**Calculated band gaps for crystals of space group Cmc2_1**

What follows are calculated band gaps for 8 crystals of space group Cmc2_1. I did the calculations in Quantum ESPRESSO at the LDA level. I should mention that the geometries were relaxed beforehand with PBE. I added the mean atomic mass for comparison, but it comes straight from the formula rather than from the calculations.

| crystal | band gap (eV) | mean atomic mass (u) |
|---|---|---|
| LaTaO4 | 3.315 | 63.98 |
| TaAlO4 | 3.264 | 45.32 |
| MgZn2O3 | 1.304 | 33.84 |
| Ti2N2O | 2.000 | 27.95 |
| AlB2P3 | 1.029 | 23.59 |
| Al3PN2 | 2.432 | 23.32 |
| B3P2N | 1.681 | 18.06 |
| Al2BN3 | 4.566 | 17.80 |

The band gap ranges from 1.029 eV for AlB2P3 up to 4.566 eV for Al2BN3. I looked for a trend between mean atomic mass and band gap, but the values look scattered.

With a mean atomic mass of 18.06 u, B3P2N is close to Al2BN3 at 17.80 u. Their band gaps, though, are 1.681 eV and 4.566 eV. Among the 3 crystals that contain phosphorus, the mean band gap is 1.714 eV, compared with 2.890 eV for the remaining ones.